In this example we computed the density and volume per atom of 9 crystals of space group P-3m1. Every calculation used PBE+D3(BJ) and was run in VASP 6.6.1.

| crystal | density (g/cm³) | volume per atom (Å³) |
|---|---|---|
| Al2CuSnO6 | 5.0 | 11.055 |
| Pt3Se2S4 | 8.9 | 18.035 |
| Re2TeSe3 | 10.1 | 20.158 |
| Ti2VSnSe8 | 5.8 | 21.507 |
| CuAg5Sn6 | 8.3 | 21.951 |
| Sb2Se3 | 5.9 | 27.000 |
| Sb3TeSe2 | 6.4 | 28.080 |
| Bi2Se | 9.1 | 30.282 |
| PbSb4Te7 | 6.9 | 31.831 |

We looked for a trend between the volume per atom and the density and did not find one in this table. The density of a crystal is its mean atomic mass over its volume per atom. We took the mass in u and the volume in Å³, then multiplied the quotient by 1.6605 to express the density in g/cm³.